This table holds 8 crystals of space group Cmcm that contain oxygen. The density, transverse speed of sound and volume per atom shown for each were calculated with rigid-ion Morse in LAMMPS 22 Jul 2025.

| crystal | density (g/cm³) | transverse speed of sound (km/s) | volume per atom (Å³) |
|---|---|---|---|
| BaCaZr2O6 | 5.4 | 4.12 | 13.976 |
| BaSrZrO4 | 5.5 | 3.24 | 16.459 |
| Li4SnO4 | 3.7 | 3.16 | 10.541 |
| MgGe2O5 | 4.8 | 4.27 | 10.764 |
| Li4SiO4 | 2.4 | 4.30 | 9.231 |
| ZrAl2O5 | 4.2 | 4.27 | 11.214 |
| Ba2SrO3 | 5.8 | 2.25 | 19.620 |
| BaSr2O3 | 5.4 | 2.46 | 18.376 |

Crystals with a higher transverse speed of sound mostly have a smaller volume per atom. There are exceptions, such as BaCaZr2O6 and Li4SnO4: BaCaZr2O6 has the higher transverse speed of sound (4.12 km/s against 3.16 km/s), yet its volume per atom is larger (13.976 Å³ against 10.541 Å³). Of all entries, Li4SiO4 has the highest transverse speed of sound, at 4.30 km/s, and Ba2SrO3 the lowest, at 2.25 km/s.